Calculated volume per atom, density and formation energy of crystals of space group P4/nmm that contain antimony

The volume per atom, density and formation energy of 6 crystals of space group P4/nmm that contain antimony appear in the table that follows. They come from calculations with LDA, carried out in GPAW 26.7.0. The mean atomic mass listed here is fixed by the formula and is not part of the computed data. We cannot tell from such calculations whether every crystal here can be made, and some are known only on paper.

| crystal | volume per atom (Å³) | density (g/cm³) | mean atomic mass (u) | formation energy (eV/atom) |
|---|---|---|---|---|
| KPbSb | 35.749 | 5.699 | 122.69 | -0.2606 |
| LaAgSb2 | 24.792 | 8.210 | 122.58 | -0.7815 |
| BaCdSbF | 24.021 | 6.749 | 97.62 | -1.8975 |
| BaZnSbF | 22.462 | 6.348 | 85.87 | -1.8823 |
| SrZnSbF | 20.275 | 6.015 | 73.44 | -1.8826 |
| CaZnSbF | 18.529 | 5.516 | 61.55 | -1.8241 |

Of all the crystals listed, KPbSb has the largest volume per atom (35.749 Å³) and CaZnSbF the smallest (18.529 Å³). Sorting the crystals by volume per atom gives exactly the same order as sorting them by mean atomic mass, with no exceptions. A tidy trend appears in CaZnSbF 18.529 Å³, SrZnSbF 20.275 Å³, BaZnSbF 22.462 Å³, where the volume per atom goes up with each step down the group.